For 12 crystals that contain boron, the maximum zone-centre phonon frequency without LO shift and volume per atom were computed with PET-MAD-S 1.6 using UPET, and the results are given in the table. Unlike the other columns, the mean atomic mass is derived from the formula rather than from the calculations.

| crystal | mean atomic mass (u) | max. phonon at Γ, no LO shift (cm⁻¹) | volume per atom (Å³) |
|---|---|---|---|
| InBAsP (P-4m2) | 57.88 | 650.6 | 18.932 |
| AlAuRu3B7 (Pm) | 50.24 | 775.7 | 10.263 |
| LiBC5 (Amm2) | 11.11 | 1323.5 | 8.812 |
| B2SbAs (P3m1) | 54.58 | 691.6 | 15.873 |
| InB3Sb4 (P-43m) | 79.29 | 535.8 | 21.911 |
| ScAl2BP4 (P3m1) | 29.20 | 668.9 | 19.601 |
| GaB4Sb2N3 (R3m) | 39.85 | 1140.3 | 12.105 |
| Zr4Mo2BN (P-3m1) | 72.70 | 575.4 | 16.539 |
| Y2In3BN6 (Cm) | 51.43 | 1379.5 | 14.578 |
| YInB2N4 (Pmmm) | 35.17 | 745.9 | 10.784 |
| B3As2P (Imm2) | 35.54 | 756.3 | 12.964 |
| Na2InBC2 (P-6m2) | 32.61 | 828.7 | 14.676 |

Among these crystals, InB3Sb4 shows the largest volume per atom (21.911 Å³), while LiBC5 shows the smallest (8.812 Å³). A larger volume per atom tends to go with a lower maximum zone-centre phonon frequency without LO shift, although the relation is not strict. Against this tendency, the maximum zone-centre phonon frequency without LO shift of Y2In3BN6 is higher than that of AlAuRu3B7, 1379.5 cm⁻¹ as opposed to 775.7 cm⁻¹, even though Y2In3BN6 has the larger volume per atom of the two (14.578 Å³ as opposed to 10.263 Å³). Y2In3BN6 and Na2InBC2 have nearly the same volume per atom (14.578 Å³ and 14.676 Å³), but their maximum zone-centre phonon frequency without LO shift differs clearly: 1379.5 cm⁻¹ against 828.7 cm⁻¹.